For this report I calculated the c-axis thermal expansion coefficient at 300 K and heat capacity at 300 K of 15 crystals that contain antimony with PBEsol, using VASP, and the results are collected in the table. I did not calculate the mean atomic mass, since it can be worked out from the chemical formula alone.

| crystal | structure | mean atomic mass (u) | c-axis thermal expansion coefficient at 300 K (×10⁻⁶/K) | isobaric heat capacity at 300 K (J/(K·mol of atoms)) |
|---|---|---|---|---|
| KZnSb | P4/nmm | 75.41 | 30.26 | 25.0 |
| LiSbTe2 | R-3m | 95.97 | 24.07 | 25.0 |
| NaLi5Sb2 | P3m1 | 37.65 | 23.13 | 23.0 |
| CaCd2Sb2 | P-3m1 | 101.68 | 20.97 | 24.8 |
| BaAuSb | P6_3/mmc | 152.02 | 19.46 | 25.0 |
| BaAgSb | P6_3/mmc | 122.32 | 16.04 | 24.9 |
| GaSb | R-3m | 95.74 | 6.99 | 24.0 |
| GaSb | wurtzite | 95.74 | 6.65 | 23.9 |
| Ga2BSb3 | P3m1 | 85.92 | 6.27 | 22.9 |
| In4SbAs3 | P3m1 | 100.73 | 4.73 | 24.0 |
| In2SbAs | P3m1 | 106.58 | 4.47 | 24.1 |
| B3SbAs2 | I-4m2 | 50.67 | 4.45 | 17.8 |
| AlInSbAs | P3m1 | 84.62 | 4.24 | 23.3 |
| AlGaSbP | P3m1 | 62.36 | 3.77 | 22.6 |
| AlB2SbP2 | P3m1 | 38.72 | 2.29 | 18.8 |

The c-axis thermal expansion coefficient at 300 K ranges from 2.29 ×10⁻⁶/K for AlB2SbP2 to 30.26 ×10⁻⁶/K for KZnSb. When I compared the c-axis thermal expansion coefficient at 300 K with the heat capacity at 300 K, a larger c-axis thermal expansion coefficient at 300 K was most of the time linked to a higher heat capacity at 300 K. I noticed at least one case that does not fit. With 23.13 ×10⁻⁶/K, the c-axis thermal expansion coefficient at 300 K of NaLi5Sb2 is larger than the 4.47 ×10⁻⁶/K of In2SbAs, but the heat capacity at 300 K of NaLi5Sb2 is lower, at 23.0 J/(K·mol of atoms) against 24.1 J/(K·mol of atoms). The mean c-axis thermal expansion coefficient at 300 K is 3.43 ×10⁻⁶/K among the 3 crystals that contain aluminium and 13.96 ×10⁻⁶/K among those that do not. Although the c-axis thermal expansion coefficient at 300 K of In2SbAs (4.47 ×10⁻⁶/K) hardly differs from that of B3SbAs2 (4.45 ×10⁻⁶/K), the heat capacity at 300 K is 24.1 J/(K·mol of atoms) in one case and 17.8 J/(K·mol of atoms) in the other.